# Density and maximum atomic spin moment of crystals of space group R-3m that contain oxygen

The density and maximum atomic spin moment reported here for 8 crystals of space group R-3m that contain oxygen are calculated values. I obtained them with PBE, as implemented in VASP, and list them in the table.

```
crystal     density (g/cm³)  max. spin moment of an atom (μB)
MnCdO2                6.683                             4.401
KNdO2                 5.018                             2.829
YMn2O4                4.831                             4.367
CoAg2O2               8.316                             0.159
Co7AgO8               6.896                             2.445
FeNiO2                6.411                             3.399
Ca8ZnCuO10            3.829                             0.550
MgCuO2                5.125                             0.595
```

Of the crystals in the table, CoAg2O2 has the highest density, 8.316 g/cm³, and Ca8ZnCuO10 has the lowest, 3.829 g/cm³. Knowing the maximum atomic spin moment of a crystal here gives no clear indication of its density. I find a clear difference in density between MnCdO2 and YMn2O4, 6.683 g/cm³ against 4.831 g/cm³, even though their maximum atomic spin moments are close at 4.401 μB and 4.367 μB. As is typical for PBE, the calculated volumes are likely to be slightly too large and the densities slightly too small.